For 15 crystals that contain cadmium, the bulk modulus, formation energy and elastic constant C11 below were calculated with PBE using GPAW 26.7.0. Mean atomic mass is derived from composition and is not a calculated result.

| crystal | structure | bulk modulus (GPa) | formation energy (eV/atom) | C11 (GPa) | mean atomic mass (u) |
|---|---|---|---|---|---|
| CdPb2Se3 | P-3m1 | 50.0 | -0.53 | 73.4 | 127.29 |
| ZnCd2Te3 | I-4m2 | 38.2 | -0.45 | 63.4 | 112.17 |
| CdAg | CsCl type | 75.7 | -0.06 | 78.9 | 110.14 |
| Zn2CdTe3 | P3m1 | 40.5 | -0.45 | 68.2 | 104.33 |
| Cd4TeSe2S | P3m1 | 42.0 | -0.57 | 62.1 | 95.91 |
| ZnBeCdTe3 | P3m1 | 43.4 | -0.37 | 71.3 | 94.93 |
| ZnCd | WC type | 47.6 | 0.09 | 87.6 | 88.89 |
| CaCd | CsCl type | 31.8 | -0.36 | 44.8 | 76.24 |
| Mg2CdBiCl3 | P4/mmm | 39.5 | -0.95 | 71.9 | 68.05 |
| CdSnS3 | R-3 | 60.1 | -0.43 | 109.3 | 65.46 |
| GaCd2CuS4 | I-42m | 63.2 | -0.60 | 80.4 | 60.79 |
| MgCdSn2O6 | R3 | 133.4 | -1.74 | 260.0 | 47.01 |
| Mg2CdPCl3 | P4/mmm | 52.0 | -1.16 | 90.8 | 42.62 |
| MgZn2CdO4 | P3m1 | 109.8 | -1.58 | 156.4 | 41.43 |
| Mg2ZnCdO4 | P3m1 | 108.6 | -1.89 | 156.9 | 36.30 |

The highest elastic constant C11 belongs to MgCdSn2O6 (260.0 GPa), the lowest elastic constant C11 to CaCd (44.8 GPa). Crystals with a higher elastic constant C11 mostly have a higher bulk modulus. Against this, Mg2CdPCl3 has a higher elastic constant C11 than CdAg (90.8 GPa against 78.9 GPa) but a lower bulk modulus (52.0 GPa against 75.7 GPa). Another exception concerns Mg2CdBiCl3, whose elastic constant C11 of 71.9 GPa is higher than the 62.1 GPa of Cd4TeSe2S, but whose bulk modulus of 39.5 GPa is lower than the 42.0 GPa of Cd4TeSe2S. Averaged over the 3 crystals that contain oxygen, the elastic constant C11 is 191.1 GPa. Over the others it is 75.2 GPa.